The table below lists the minimum direct gap, formation energy and volume per atom of 12 crystals that contain phosphorus, calculated at the PBE level with GPAW 26.7.0. The mean atomic mass is not a calculated result but follows directly from the chemical formula.

| crystal | structure | minimum direct gap (eV) | formation energy (eV/atom) | mean atomic mass (u) | volume per atom (Å³) |
|---|---|---|---|---|---|
| Al3As2PO12 | C2 | 4.210 | -2.1255 | 25 | 14.309 |
| LiP5 | Pna2_1 | 1.256 | -0.2230 | 27 | 19.458 |
| Cu2P2O7 | C2/m | 0.833 | -1.5108 | 27 | 11.789 |
| Al2GaPN2 | Cm | 0.315 | -0.6781 | 30 | 13.893 |
| Al5InP6 | P3m1 | 1.639 | -0.5507 | 36 | 21.765 |
| Sc2BeP2Se | P-6m2 | 1.322 | -0.9223 | 40 | 22.457 |
| GaInBP3 | P3m1 | 0.160 | -0.0295 | 48 | 19.616 |
| Sc2BeP2Te | P-6m2 | 1.314 | -0.8074 | 48 | 24.261 |
| AlIn3P4 | P-43m | 1.075 | -0.3429 | 62 | 24.829 |
| K3PBr6 | Fm-3m | 2.546 | -1.1860 | 63 | 36.819 |
| KZrPBr2 | P-6m2 | 0.889 | -1.2632 | 64 | 32.117 |
| Pt3PO4F3 | R3 | 0.630 | -0.8371 | 67 | 16.318 |

The mean atomic mass and the volume per atom tend to increase together, so that crystals whose mean atomic mass is higher mostly show a larger volume per atom. Not all pairs follow the trend. For Pt3PO4F3, the mean atomic mass is higher than for Sc2BeP2Te (67 u against 48 u), while the volume per atom of Pt3PO4F3 (16.318 Å³) is smaller than that of Sc2BeP2Te (24.261 Å³). Averaged over the 3 crystals that contain oxygen, the volume per atom is 14.139 Å³, compared with 23.913 Å³ for the others.